Crystals of space group P6_3mc that contain carbon: lattice parameter a, elastic constant C44 and bulk modulus

This table gives lattice parameter a, elastic constant C44 and bulk modulus for 13 crystals of space group P6_3mc that contain carbon. Calculations done in UPET 0.3.1 at the PET-MAD-S 1.6 level.

```
crystal	a (Å)	C44 (GPa)	bulk modulus (GPa)
MoSiC2	3.11	73	213.35
GeSiC2	3.15	143	197.16
Ti2WSiC2	3.07	171	194.22
Ti2MoSiC2	3.07	155	186.82
Ti2TaSiC2	3.11	146	185.24
Ti2VSiC2	3.02	164	183.46
SiSnC2	3.33	103	174.53
ZrSi2C3	3.24	15	173.46
TiGeC2	3.31	63	161.16
TiNbAlC	3.07	137	154.88
SnC	3.57	73	135.40
Al5PC3	3.43	67	129.96
ScAuC	3.80	58	106.73
```

As lattice parameter a goes up, elastic constant C44 mostly goes down. A few rows do not fit. SnC is an exception with respect to ZrSi2C3. Its lattice parameter a is larger (3.57 Å against 3.24 Å), but its elastic constant C44 is higher (73 GPa against 15 GPa). Lattice parameter a runs from 3.02 Å for Ti2VSiC2 up to 3.80 Å for ScAuC. Average lattice parameter a: 3.14 Å over the 8 crystals that contain silicon, 3.44 Å over all others.